Calculated values of the effective hole mass and band gap are given below for 10 crystals that contain lanthanum. They were obtained with mBJ, using VASP. Relaxation of the crystal structures had been carried out with r2SCAN before the present calculations were made. The mean atomic mass is included for comparison. It is obtained from the formula rather than from the calculations.

```
crystal,structure,mean atomic mass (u),hole mass (mₑ),band gap (eV)
LaZrNO2,Pmma,55.2,0.815,1.70
LaScO3,cubic perovskite,46.4,0.858,2.92
Li2La2Si3O10,I4/mmm,31.5,1.201,3.78
LaSc3O6,Imm2,37.0,1.408,4.25
LaNbO4,Cmmm,49.3,1.488,2.96
La2LuScO6,R3,59.4,1.504,4.53
LaLuO3,P3m1,72.4,1.647,4.85
LaLuYScO6,R3,54.4,1.742,4.59
LaYAl2O6,Imm2,37.8,1.797,4.96
LiLaTi2O6,I-42m,33.8,2.650,3.02
```

Among the crystals listed, LiLaTi2O6 has the largest effective hole mass, at 2.650 mₑ, whereas the smallest effective hole mass, 0.815 mₑ, belongs to LaZrNO2. In general, a larger band gap is accompanied by a larger effective hole mass, although the relation is not strict. The tendency does not hold for La2LuScO6 and LiLaTi2O6. Here La2LuScO6 has the larger band gap (4.53 eV, against 3.02 eV for LiLaTi2O6), but its effective hole mass, 1.504 mₑ, is smaller than the 2.650 mₑ found for LiLaTi2O6.

Not all of the crystals considered here are necessarily accessible in practice. Calculations of this kind do not decide that question, and some of the crystals exist only on paper.